### Point defects in crystals that contain barium: calculated maximum gap near the Fermi level and maximum atomic spin moment

This table collects calculated maximum gap near the Fermi level and maximum atomic spin moment for 14 point defects in crystals that contain barium, obtained with HSE06 in VASP. The crystal structures were relaxed beforehand with a different method, PBEsol.

```
crystal     crystal structure                                           defect  max. gap near the Fermi level (eV)  max. spin moment of an atom (μB)
BaAlBO3F2               P-62c                       La-doped, cell of 48 atoms                               7.790                               0.6
BaZrO3       cubic perovskite                                          8.33% P                               2.142                               0.3
BaSrTi2O6                I4mm                                          8.33% N                               1.249                               0.6
Ba2TiSnO6                Amm2                     Ba vacancy, cell of 29 atoms                               3.056                               0.2
Ba2TaBiO6                 R-3                        K-doped, cell of 30 atoms                               3.144                               0.1
BaS                    I4/mmm  6.25% Sb, +1% biaxial strain in the (001) plane                               0.996                               0.3
K3BaSe2Cl              P4/mmm                 K interstitial, cell of 29 atoms                               1.093                               0.0
BaTiO3                   Amm2                       Er-doped, cell of 40 atoms                               1.272                               3.4
Ba2MnMoO6               Fm-3m                                          16.7% N                               2.085                               3.7
Ba2SbI                   P3m1                      I vacancy, cell of 35 atoms                               1.200                               0.0
Ba2ZrTiO6                P4mm       O vacancy (next to 2 Zr), cell of 29 atoms                               3.353                               0.0
Ba3Hf2SnO9              P-3m1                        N-doped, cell of 30 atoms                               3.381                               0.6
Ba2SrTi3O9               Amm2                     Ba vacancy, cell of 29 atoms                               2.732                               0.4
BaSnO3                 I4/mcm                        N-doped, cell of 30 atoms                               1.926                               0.6
```

The largest maximum gap near the Fermi level in the table belongs to La-doped BaAlBO3F2 (7.790 eV), the smallest to BaS with 6.25% Sb (0.996 eV). Across the table, knowing the maximum gap near the Fermi level of a crystal says little about its maximum atomic spin moment. Almost the same maximum gap near the Fermi level (1.249 eV for BaSrTi2O6 with 8.33% N, 1.272 eV for Er-doped BaTiO3) goes with a clearly different maximum atomic spin moment (0.6 μB against 3.4 μB). A mean maximum gap near the Fermi level of 2.921 eV holds for the 11 crystals that contain oxygen, and a mean of 1.096 eV for all others.